We calculated distance to the site's neighbours and maximum gap near the Fermi level for 8 cobalt-doped crystals. All values come from r2SCAN calculations carried out in the unnamed plane-wave code.

| crystal | crystal structure | defect | mean distance to neighbours (Å) | max. gap near the Fermi level (eV) |
|---|---|---|---|---|
| Si2N2O | Cmc2_1 | Co-doped, cell of 40 atoms | 1.832 | 3.21 |
| Mg2Al3GaO8 | R-3m | Co-doped, cell of 28 atoms | 1.938 | 2.44 |
| C | diamond | Co-doped, cell of 54 atoms | 1.739 | 2.22 |
| YCuO2 | R-3m | Co-doped, cell of 28 atoms | 1.802 | 2.29 |
| CuPN2 | I-42d | Co-doped, cell of 32 atoms | 1.830 | 1.79 |
| Cs4AgAu3O4 | Fmm2 | Co-doped, cell of 36 atoms | 1.775 | 0.92 |
| Mg2C | antifluorite | Co-doped, cell of 48 atoms | 2.310 | 0.80 |
| AlAgO2 | P6_3/mmc | Co-doped, cell of 32 atoms | 1.927 | 1.65 |

No clear connection between maximum gap near the Fermi level and distance to the site's neighbours can be seen among these crystals. In maximum gap near the Fermi level, the table spans from Co-doped Mg2C, at 0.80 eV, up to Co-doped Si2N2O, at 3.21 eV.